Using SIESTA at the vdW-DF-cx level, we calculated the volume per atom and band gap of 7 crystals of space group Cm. The values are listed below.

```
crystal    volume per atom (Å³)  band gap (eV)
CdPbS2                   23.043            0.0
TaW3TeS7                 18.963            0.0
SrSn3O4                  17.409            0.9
BaSn3O4                  17.941            0.8
Sn3TeSe4S                26.773            0.1
TaNb3TeS7                20.175            0.0
CaSn3O4                  16.785            1.1
```

The band gap decreases steadily along the series CaSn3O4 1.1 eV, SrSn3O4 0.9 eV, BaSn3O4 0.8 eV, in which a single element is replaced by the next one down its group. The band gap and the volume per atom broadly move in opposite directions. A crystal with a larger band gap will usually have a smaller volume per atom, though not always. The trend does not hold everywhere. Compare Sn3TeSe4S and TaW3TeS7, with a band gap of 0.1 eV and 0.0 eV respectively. Although Sn3TeSe4S has the larger band gap, its volume per atom of 26.773 Å³ is larger than the 18.963 Å³ found for TaW3TeS7. Of the crystals in the table, 4 contain sulfur. Their mean band gap is 0.0 eV, whereas that of the rest is 0.9 eV.